# A table of volume per atom and density for crystals that contain iodine

Consider the 18 crystals that contain iodine in the table below, whose volume per atom and density have been obtained from SevenNet-l3i5 calculations run in SevenNet 0.13.0. The mean atomic mass is simply obtained from the formula of each crystal, not from the calculations.

| crystal | structure | volume per atom (Å³) | mean atomic mass (u) | density (g/cm³) |
|---|---|---|---|---|
| CsAuI3 | I4/mmm | 44.351 | 142 | 5.321 |
| PbIBr | P4/nmm | 38.521 | 138 | 5.949 |
| CsSnI3 | cubic perovskite | 49.743 | 126 | 4.222 |
| Rb2PtI6 | Fm-3m | 42.670 | 125 | 4.875 |
| Rb2SnI6 | Fm-3m | 46.637 | 117 | 4.158 |
| RbAgI2 | P-3m1 | 40.042 | 112 | 4.636 |
| SrZrI2 | P-3m1 | 29.987 | 108 | 5.990 |
| Cs2PtI3Cl3 | R3m | 39.622 | 105 | 4.414 |
| RbNiI3 | P6_3/mmc | 37.211 | 105 | 4.684 |
| Gd2I2NCl | P-4m2 | 26.875 | 103 | 6.362 |
| Zr2Fe2AsI | R3m | 18.521 | 83 | 7.411 |
| Zn2PI | R3m | 26.380 | 72 | 4.542 |
| Ni2PI | Pmn2_1 | 18.169 | 69 | 6.289 |
| MgZnPI | Pc | 28.281 | 62 | 3.634 |
| MgZnPI | Pm | 28.237 | 62 | 3.640 |
| AgIO4 | I-42m | 17.805 | 50 | 4.644 |
| SnH5CI3N2 | Amm2 | 21.874 | 45 | 3.445 |
| Li2HIO | Pnma | 19.819 | 32 | 2.644 |

The volume per atom is largest for CsSnI3, at 49.743 Å³, and smallest for AgIO4, at 17.805 Å³. The volume per atom and the mean atomic mass tend to rise together: where the volume per atom is larger, the mean atomic mass is usually higher too.

One exception is MgZnPI (Pc) compared with Zr2Fe2AsI. Its volume per atom of 28.281 Å³ exceeds the 18.521 Å³ of Zr2Fe2AsI, while its mean atomic mass of 62 u is lower than the 83 u of Zr2Fe2AsI. Likewise, Rb2SnI6 has a larger volume per atom than PbIBr (46.637 Å³ versus 38.521 Å³), but its mean atomic mass is lower, with 117 u for Rb2SnI6 compared with 138 u for PbIBr. Taking the 3 crystals that contain caesium as one group, we find a mean volume per atom of 44.572 Å³, and for all other crystals 29.402 Å³.